A table of effective electron mass, effective hole mass, electron affinity and ionisation energy for sheets that contain selenium

Each of the 7 sheets that contain selenium in this table has its effective electron mass, effective hole mass, electron affinity and ionisation energy from an r2SCAN+rVV10 calculation run in VASP. The atomic positions and cell shapes were taken from PBE+D3(BJ) relaxations done beforehand.

<table>
<tr><th>crystal</th><th>form</th><th>electron mass (mₑ)</th><th>hole mass (mₑ)</th><th>electron affinity (eV)</th><th>ionisation energy (eV)</th></tr>
<tr><td>Hf2SeS3</td><td>single layer</td><td>0.41</td><td>0.236</td><td>5.12</td><td>6.27</td></tr>
<tr><td>Bi2TeSe2</td><td>3 layers</td><td>0.11</td><td>0.297</td><td>4.79</td><td>5.67</td></tr>
<tr><td>Sn2SeS3</td><td>2 layers</td><td>0.36</td><td>0.471</td><td>5.29</td><td>6.75</td></tr>
<tr><td>MoSeS</td><td>single layer</td><td>0.53</td><td>0.639</td><td>3.99</td><td>5.77</td></tr>
<tr><td>Sb2TeSeS</td><td>2 layers</td><td>0.13</td><td>0.757</td><td>4.54</td><td>5.02</td></tr>
<tr><td>BiSbTe2Se</td><td>2 layers</td><td>0.13</td><td>0.895</td><td>4.44</td><td>5.06</td></tr>
<tr><td>WMoSe4</td><td>2 layers</td><td>0.70</td><td>1.190</td><td>3.96</td><td>5.23</td></tr>
</table>

In most rows, ionisation energy and effective hole mass pull in opposite directions: a higher ionisation energy usually comes with a smaller effective hole mass. The rule does not hold for every pair. WMoSe4 has a higher ionisation energy than Sb2TeSeS (5.23 eV against 5.02 eV), yet a larger effective hole mass (1.190 mₑ against 0.757 mₑ). Sb2TeSeS has the lowest ionisation energy in the set, 5.02 eV, while that of Sn2SeS3 is the highest, at 6.75 eV. Among the 3 crystals that contain tellurium, the mean ionisation energy is 5.25 eV, compared with 6.00 eV among the others.